We calculated mean nearest-neighbour distance, formation energy and minimum direct gap for 7 crystals that contain zinc with PW91 in SIESTA 5.4.2, and the results are collected in the table below.

```
crystal          mean nearest-neighbour distance (Å)  formation energy (eV/atom)  minimum direct gap (eV)
CdZnS2 (P-3m1)                                 2.629                       -0.57                     1.00
MgZn4SeS4 (R3m)                                2.393                       -0.93                     1.65
Mg5Zn3Se8 (R3m)                                2.727                       -0.95                     0.52
Mg6ZnSe7 (R-3m)                                2.750                       -1.22                     1.57
ScZnTlO4 (R3m)                                 2.074                       -2.04                     1.04
Mg2ZnO3 (Immm)                                 2.135                       -2.39                     3.26
LiZnAlF6 (P312)                                1.886                       -3.14                     5.97
```

For minimum direct gap, the range runs from 0.52 eV for Mg5Zn3Se8 up to 5.97 eV for LiZnAlF6. In most cases a higher formation energy goes along with a smaller minimum direct gap. Compare MgZn4SeS4 with ScZnTlO4: MgZn4SeS4 has the higher formation energy, -0.93 eV/atom against -2.04 eV/atom, and still its minimum direct gap is larger, 1.65 eV against 1.04 eV.